The following table covers 17 silicon vacancies and gives their maximum shift of a host atom and defect formation energy as calculated with MACE-MPA-0 in MACE.

| crystal | crystal structure | defect | max. shift of a host atom (Å) | defect formation energy (eV) |
|---|---|---|---|---|
| Si3GeO8 | Cmmm | Si vacancy (site 1 of 2), cell of 23 atoms | 0.18 | 13.463 |
| SiC | Cmc2_1 | Si vacancy (site 1 of 2), +2% biaxial strain in the (11-20) plane, cell of 31 atoms | 0.24 | 5.575 |
| SiO2 | rutile | Si vacancy, cell of 23 atoms | 0.15 | 5.128 |
| Si5Ge | P3m1 | Si vacancy (site 9 of 10), cell of 47 atoms | 0.77 | 2.850 |
| Si3Ge | R-3m | Si vacancy (next to 4 Si), cell of 31 atoms | 0.41 | 2.663 |
| Si | Cmcm | Si vacancy (site 2 of 3), cell of 35 atoms | 0.41 | 2.644 |
| Si2Ge | P3m1 | Si vacancy (next to 1 Ge and 3 Si), cell of 23 atoms | 0.49 | 2.574 |
| CrCo3Si4 | R3 | Si vacancy (next to 6 Co, 1 Cr and 6 Si), cell of 31 atoms | 0.12 | 2.428 |
| Si3Ge5 | P-42m | Si vacancy (site 1 of 2), −1% biaxial strain in the (001) plane, cell of 31 atoms | 0.30 | 1.933 |
| CoIrSiGe | P2_1 | Si vacancy, cell of 31 atoms | 0.31 | 1.355 |
| Si14SnC | P-42m | Si vacancy (site 5 of 5), cell of 31 atoms | 0.41 | 1.347 |
| SiGe2Sn | P-4m2 | Si vacancy, cell of 31 atoms | 0.37 | 1.173 |
| CoNi3Si8 | Pmmm | Si vacancy (next to 1 Co and 3 Ni), cell of 23 atoms | 0.10 | 1.055 |
| Li2Ga2SiGe | P-4m2 | Si vacancy, cell of 23 atoms | 1.90 | 0.971 |
| Si4GeC | P3m1 | Si vacancy (site 4 of 4), cell of 23 atoms | 0.32 | 0.797 |
| HfSi2 | Cmcm | Si vacancy (next to 6 Hf and 2 Si), cell of 29 atoms | 0.24 | 0.140 |
| Si4GeSnC4 | R3m | Si vacancy (site 3 of 4), cell of 29 atoms | 2.93 | −0.830 |

We see no clear trend linking the defect formation energy to the maximum shift of a host atom in these data. The Si vacancy in Si4GeSnC4 tops the table in maximum shift of a host atom with 2.93 Å. The Si vacancy in CoNi3Si8 sits at the bottom with 0.10 Å.

We treat the defects as neutral and take their energies for atoms exchanged with the pure elements.